Below are the density of states near the Fermi level and work function of 13 films that contain hafnium, all calculated in the unnamed code at the r2SCAN level. All structures had been relaxed with PBE first.

| crystal | crystal structure | film | DOS within 0.2 eV of the Fermi level (states/eV per atom) | work function (eV) |
|---|---|---|---|---|
| HfNb2VC4(11-20) | R3m | 6.3 Å | 0.4 | 3.8 |
| HfOs2(10-10) | P6_3/mmc | 9.0 Å | 1.1 | 4.2 |
| HfTi2(100) | C2/m | 21.2 Å | 1.1 | 3.4 |
| Hf2Fe3Co5(110) | – | 10 Å, Hf at the surface | 0.4 | 3.8 |
| Hf4CdPd(100) | C2/m | 11.8 Å | 1.3 | 4.0 |
| ZrHfCN(11-20) | R3m | 4.9 Å | 0.3 | 3.2 |
| Zr3HfNb2C3N3(10-10) | P31m | 14.3 Å | 0.3 | 3.6 |
| ZrHfN2(001) | Pmmn | 16.5 Å | 0.3 | 3.6 |
| HfWO4(100) | P-1 | 15.0 Å | 0.2 | 3.4 |
| ZrHf3N4(100) | Imm2 | 4.8 Å | 0.6 | 3.9 |
| HfNbN2(010) | C2/m | 6.1 Å | 0.5 | 4.0 |
| ZrHf3CdPt(100) | – | 12 Å, Zr at the surface | 1.2 | 4.0 |
| Hf4CdPt(100) | C2/m | 5.8 Å | 2.0 | 3.9 |

Where the work function is larger, the density of states near the Fermi level tends to be higher too. HfNb2VC4(11-20) goes against this: its work function is larger than that of HfTi2(100) (3.8 eV against 3.4 eV), yet its density of states near the Fermi level is lower (0.4 states/eV per atom against 1.1 states/eV per atom). HfOs2(10-10) and Hf4CdPt(100) likewise run against the trend, since the work function of HfOs2(10-10) is larger, 4.2 eV compared with 3.9 eV, while its density of states near the Fermi level is lower, 1.1 states/eV per atom compared with 2.0 states/eV per atom. The 3 crystals that contain cadmium average 1.5 states/eV per atom in density of states near the Fermi level, the others 0.5 states/eV per atom.